## Point defects in crystals that contain zinc, calculated change in volume per atom and maximum gap near the Fermi level

Listed here are 9 point defects in crystals that contain zinc and their change in volume per atom and maximum gap near the Fermi level, each value calculated by the unnamed code with PBEsol.

```
crystal     crystal structure                      defect  change in volume (%)  max. gap near the Fermi level (eV)
Zn2PN3                 Cmc2_1                      25% Sb                   5.7                                1.74
ZnMoO4                   P2/c  In-doped, cell of 24 atoms                   2.7                                2.25
ZnS                       R3m  Se-doped, cell of 30 atoms                   2.2                                1.30
ZnSiO3                    R-3  Ag-doped, cell of 40 atoms                   2.0                                2.63
MgZn5O6                  P3m1  Ag-doped, cell of 36 atoms                   1.4                                0.59
Zn2SeS                   P3m1  Ga-doped, cell of 36 atoms                   1.3                                1.05
Zn2GaCuS4               I-42m  Ag-doped, cell of 32 atoms                   0.9                                1.23
Zn6TeSe3S2                 P2   P-doped, cell of 24 atoms                  -1.5                                0.34
ZnTe              zinc blende  As-doped, cell of 32 atoms                  -1.7                                1.24
```

On the whole, change in volume per atom follows maximum gap near the Fermi level: the larger the maximum gap near the Fermi level, the larger the change in volume per atom, with exceptions. Compare As-doped ZnTe and Ag-doped MgZn5O6. As-doped ZnTe has a larger maximum gap near the Fermi level (1.24 eV vs 0.59 eV), but its change in volume per atom is smaller: -1.7 % vs 1.4 %. Crystals that contain sulfur (4 of them) average 0.98 eV in maximum gap near the Fermi level. The others average 1.69 eV. Maximum gap near the Fermi level is largest for Ag-doped ZnSiO3 (2.63 eV) and smallest for P-doped Zn6TeSe3S2 (0.34 eV).